Calculations with CP2K 2026.2 at the PBEsol level supply the maximum atomic spin moments of the 12 crystals that contain niobium assembled in the table. The geometries entering these calculations stem from an earlier relaxation with r2SCAN. Unlike the other entries, the mean atomic mass is taken from the formula rather than from the calculations.

```
crystal             max. spin moment of an atom (μB)  mean atomic mass (u)
NbNiO4 (P2/c)                                    0.8                 35.93
Ba2NbFeO6 (P4/mmm)                               3.8                 51.94
NbFeO4 (P2/c)                                    4.1                 35.46
Nb2VCN2 (I4mm)                                   0.0                 46.13
NbMnO4 (P2/c)                                    3.8                 35.31
ZrHfNbVO8 (I-4)                                  2.0                 45.13
Ta2Nb2CrN5 (P-6m2)                               1.0                 66.97
HfNbV2N4 (P4/mmm)                                1.4                 53.66
Nb4VSe8 (P6_3/mmc)                               2.2                 81.10
Hf2NbVO8 (I-4)                                   2.0                 52.40
NbCo (WC type)                                   0.0                 75.92
NbVSe4 (P2_1/c)                                  2.1                 76.62
```

No consistent connection between the maximum atomic spin moment and the mean atomic mass emerges from these data.